### A table of elastic constant C44, elastic constant C12 and elastic constant C33 for crystals of space group I4mm

For 15 crystals of space group I4mm the table gives elastic constant C44, elastic constant C12 and elastic constant C33, each value calculated at the MACE-MPA-0+D3(BJ) level with MACE.

<table>
<tr><th>crystal</th><th>C44 (GPa)</th><th>C12 (GPa)</th><th>C33 (GPa)</th></tr>
<tr><td>Na2InAgO2</td><td>0.7</td><td>11.8</td><td>65.5</td></tr>
<tr><td>Ba2Ca2BiAsS</td><td>7.5</td><td>15.0</td><td>78.8</td></tr>
<tr><td>MgSn3O4</td><td>3.8</td><td>15.1</td><td>28.2</td></tr>
<tr><td>ZnPb3O4</td><td>14.6</td><td>18.4</td><td>30.3</td></tr>
<tr><td>Sr3HfSnO7</td><td>66.5</td><td>56.2</td><td>263.7</td></tr>
<tr><td>ScBiSeO2</td><td>0.9</td><td>56.3</td><td>112.2</td></tr>
<tr><td>Sr3HfGeO7</td><td>74.1</td><td>60.7</td><td>271.4</td></tr>
<tr><td>ScBiTeO2</td><td>22.6</td><td>79.2</td><td>135.8</td></tr>
<tr><td>Y2Sc4InN7</td><td>139.7</td><td>79.5</td><td>344.1</td></tr>
<tr><td>Sc3AlGaN5</td><td>144.8</td><td>79.8</td><td>351.7</td></tr>
<tr><td>MgSn7O8</td><td>18.5</td><td>81.6</td><td>65.7</td></tr>
<tr><td>ZnSn7O8</td><td>15.7</td><td>82.0</td><td>56.9</td></tr>
<tr><td>Y2Sc2InN5</td><td>129.9</td><td>85.4</td><td>307.7</td></tr>
<tr><td>BaLaGaO4</td><td>52.9</td><td>88.3</td><td>211.5</td></tr>
<tr><td>YGaPbO4</td><td>80.6</td><td>92.2</td><td>153.4</td></tr>
</table>

The elastic constant C44 and the elastic constant C33 go the same way on the whole, in that the higher the one, the higher the other, as a rule rather than without fail. The tendency does not hold for every pair. ZnSn7O8 has the higher elastic constant C44 (15.7 GPa against 0.9 GPa for ScBiSeO2), yet its elastic constant C33 of 56.9 GPa is lower than that of ScBiSeO2, at 112.2 GPa.

The mean elastic constant C44 is 138.1 GPa for the 3 crystals that contain nitrogen and 29.9 GPa for all the rest. Of all the crystals here, the elastic constant C44 is highest for Sc3AlGaN5 (144.8 GPa) and lowest for Na2InAgO2 (0.7 GPa).